### Crystals of space group P-6m2 that contain nitrogen: Fermi velocity and density of states near the Fermi level

For 9 crystals of space group P-6m2 that contain nitrogen, the table gives the Fermi velocity and density of states near the Fermi level as obtained from PBE calculations carried out with FLEUR. The crystal structures used here had been relaxed beforehand with PBEsol. The column with the mean atomic mass is taken from the formula of each crystal rather than computed.

| crystal | mean atomic mass (u) | mean Fermi velocity (×10⁵ m/s) | DOS within 0.2 eV of the Fermi level (states/eV per atom) |
|---|---|---|---|
| TiWN2 | 64.9 | 2.44 | 0.2 |
| TaMoN2 | 76.2 | 4.80 | 0.5 |
| TaCrN2 | 65.2 | 2.07 | 0.6 |
| TiTaN2 | 64.2 | 2.57 | 0.6 |
| NbVN2 | 43.0 | 2.41 | 0.2 |
| TaWN2 | 98.2 | 5.48 | 0.4 |
| NbCrN2 | 43.2 | 2.37 | 0.6 |
| Ti2BrN | 47.4 | 2.95 | 0.6 |
| CrWN2 | 66.0 | 3.18 | 0.8 |

The highest Fermi velocity in the table belongs to TaWN2 (5.48 ×10⁵ m/s), the lowest to TaCrN2 (2.07 ×10⁵ m/s). Crystals with a higher Fermi velocity tend to have a higher mean atomic mass as well, although the trend is not without exceptions. Ti2BrN and TaCrN2 show that the rule can fail. The Fermi velocity is higher for Ti2BrN (2.95 ×10⁵ m/s) than for TaCrN2 (2.07 ×10⁵ m/s), whereas the mean atomic mass is lower for Ti2BrN (47.4 u) than for TaCrN2 (65.2 u). The 4 crystals that contain tantalum have a mean Fermi velocity of 3.73 ×10⁵ m/s, compared with 2.67 ×10⁵ m/s for the rest.